Table of Young's modulus, transverse speed of sound and band gap for crystals that contain aluminium

This table covers 12 crystals that contain aluminium. For each, it gives the Young's modulus, transverse speed of sound and band gap. We calculated them with PBEsol in Quantum ESPRESSO 7.5.

| crystal | structure | Young's modulus (GPa) | transverse speed of sound (km/s) | band gap (eV) |
|---|---|---|---|---|
| ScAlAu2 | Heusler | 74.3 | 1.532 | 0.00 |
| Al2GaSb2As | Imm2 | 82.0 | 2.668 | 0.51 |
| CaAl2S4 | I-4 | 46.7 | 2.780 | 3.83 |
| AlGeP | P3m1 | 117.8 | 3.720 | 0.62 |
| AlGaO3 | cubic perovskite | 191.0 | 3.795 | 0.00 |
| AlMo3 | Pm-3n | 332.6 | 3.858 | 0.00 |
| NbAlO4 | I-4m2 | 178.0 | 3.862 | 1.76 |
| AlIn2N3 | Immm | 299.5 | 4.037 | 0.90 |
| Ga3AlN4 | P-43m | 272.7 | 4.456 | 2.29 |
| NbAlO4 | P2_12_12 | 266.6 | 4.543 | 2.29 |
| Zr2AlB6 | R-3m | 452.0 | 6.064 | 0.00 |
| ScAlN2 | P4/mmm | 423.4 | 6.525 | 0.60 |

In most cases, a higher transverse speed of sound comes with a higher Young's modulus. NbAlO4 (P2_12_12) and AlMo3 go against this trend. NbAlO4 (P2_12_12) has the higher transverse speed of sound of the two, 4.543 km/s against 3.858 km/s. Yet its Young's modulus is lower: 266.6 GPa against 332.6 GPa.